### Results for crystals of space group P6_3/mmc: volume per atom and formation energy

For 7 crystals of space group P6_3/mmc, the volume per atom and formation energy were calculated with PET-OMat-S using UPET 0.3.1, and the results are given below.

| crystal | volume per atom (Å³) | formation energy (eV/atom) |
|---|---|---|
| InNiCu | 14.598 | 0.028 |
| Ac3Si | 34.248 | −0.055 |
| CaMg2 | 28.218 | −0.113 |
| Au2Pt | 17.430 | 0.103 |
| GdHgPb | 27.450 | −0.336 |
| V3Ge | 13.743 | −0.210 |
| AlCu3 | 12.371 | −0.194 |

In this table, the formation energy does not follow the volume per atom in any clear way.